This table contains 8 crystals of space group Pmn2_1. Their maximum zone-centre phonon frequency without LO shift and Poisson's ratio were computed in UPET 0.3.1 with PET-MAD-S 1.6. The mean atomic mass is included for reference and follows from the formula rather than from the calculations.

| crystal | mean atomic mass (u) | max. phonon at Γ, no LO shift (cm⁻¹) | Poisson's ratio |
|---|---|---|---|
| InCd2AgS4 | 71.97 | 315.6 | 0.391 |
| NbMoO4 | 42.14 | 686.1 | 0.321 |
| Pd2SiSn | 89.91 | 344.8 | 0.319 |
| PdPtSi2 | 89.42 | 389.2 | 0.304 |
| IrBiS | 144.42 | 329.4 | 0.259 |
| IrAsS | 99.73 | 361.6 | 0.245 |
| IrSbS | 115.35 | 335.8 | 0.243 |
| Hf2SiC | 99.27 | 599.5 | 0.228 |

Crystals with a higher Poisson's ratio tend to have a lower mean atomic mass. One exception is given by IrBiS, whose Poisson's ratio (0.259) is higher than that of Hf2SiC (0.228) while its mean atomic mass (144.42 u) is higher than that of Hf2SiC (99.27 u). No monotonic trend of the Poisson's ratio is found down the group in the series IrAsS 0.245, IrSbS 0.243, IrBiS 0.259.